This page collects calculated values of work function, band gap, mean nearest-neighbour distance and density of states near the Fermi level for 12 films that contain scandium. All calculations were carried out in CP2K with PBE.

```
crystal           crystal structure                     film  work function (eV)  band gap (eV)  mean nearest-neighbour distance (Å)  DOS within 0.2 eV of the Fermi level (states/eV per atom)
Li5Sc2(110)                       –  11 Å, Sc at the surface                3.09          0.000                                3.024                                                      1.190
ScAg(110)                 CsCl type                    7.2 Å                3.46          0.000                                2.904                                                      1.245
Li3Sc2(11-20)                     –   8 Å, Sc at the surface                3.10          0.000                                2.997                                                      1.900
MgSc6Zn2Al3(110)                  –   7 Å, Zn at the surface                3.96          0.000                                2.923                                                      0.990
MgSc6Al3Ag2(110)                  –   7 Å, Ag at the surface                3.84          0.000                                2.913                                                      0.942
ScNb2N3(11-20)                    –   9 Å, Sc at the surface                2.73          0.000                                2.156                                                      0.409
ScCu2PS2(100)                I4/mmm                    7.3 Å                5.85          0.000                                2.345                                                      0.747
LiSc(0001)                        –  10 Å, Sc at the surface                3.85          0.000                                3.053                                                      1.359
MgSc6Al3Cd2(110)                  –   7 Å, Cd at the surface                4.00          0.000                                2.959                                                      1.079
Sc3Cd(0001)                P6_3/mmc                   15.6 Å                3.64          0.000                                3.134                                                      1.677
Sc2ZnPt(110)                Heusler                    9.3 Å                3.73          0.000                                2.741                                                      0.768
LaSc2Se3(001)                     –   9 Å, Sc at the surface                3.46          0.000                                2.827                                                      0.642
```

There is a general tendency for the mean nearest-neighbour distance to increase along with the density of states near the Fermi level, with some departures from it. A case that does not fit is the comparison of ScAg(110) (density of states near the Fermi level 1.245 states/eV per atom, mean nearest-neighbour distance 2.904 Å) with MgSc6Zn2Al3(110) (density of states near the Fermi level 0.990 states/eV per atom, mean nearest-neighbour distance 2.923 Å), where the higher density of states near the Fermi level is accompanied by a smaller mean nearest-neighbour distance.